A table of band gap and Debye temperature for crystals of space group R3m

The band gap and Debye temperature in this table came from LDA calculations run in the unnamed code, one for each of the 7 crystals of space group R3m.

```
crystal,band gap (eV),elastic Debye temperature (K)
Si7GeSnC7,0.000,790
Si7Ge7SnC,0.000,431
Zn2Cd2Te3Se,0.187,195
Ga3InSbP3,0.303,336
GeTe,0.358,262
AlGa4In3P8,0.953,379
Sc3GaInN5,1.010,666
```

Here band gap did not follow Debye temperature in either direction in any clear way. Among the 3 crystals that contain indium, the average band gap was 0.755 eV, against 0.136 eV among all the others.

The band gaps we got from LDA were likely smaller than measured ones, as is usual for LDA.